### Computed maximum shift of a host atom, gap between filled and empty levels and maximum atomic spin moment of arsenic vacancies in crystals that contain phosphorus

The maximum shift of a host atom, gap between filled and empty levels and maximum atomic spin moment of 6 arsenic vacancies in crystals that contain phosphorus, calculated at the PBEsol level with VASP, are listed in the table.

```
crystal,crystal structure,defect,max. shift of a host atom (Å),gap between filled and empty levels (eV),max. spin moment of an atom (μB)
Al3GaAs2P2,Pm,"As vacancy (next to 4 Al), cell of 31 atoms",0.47,0.0,0.04
Al5As3P2,Cm,"As vacancy (site 1 of 3), cell of 29 atoms",0.38,0.0,0.04
Al4AsP3,Cm,"As vacancy, cell of 31 atoms",0.45,0.1,0.04
Al2AsP,R3m,"As vacancy, +1.2% biaxial strain in the (0001) plane, cell of 27 atoms",0.33,0.0,0.07
Al3BAs2P2,P3m1,"As vacancy (next to 1 Al and 3 B), cell of 31 atoms",1.08,0.2,0.16
B3SbAsP,P3m1,"As vacancy, cell of 23 atoms",0.90,0.6,0.31
```

Crystals with a larger maximum shift of a host atom tend to show a larger gap between filled and empty levels as well. One counterexample is found in the As vacancy in Al3GaAs2P2, whose maximum shift of a host atom is larger than that of the As vacancy in Al4AsP3 (0.47 Å against 0.45 Å) while its gap between filled and empty levels is smaller (0.0 eV against 0.1 eV).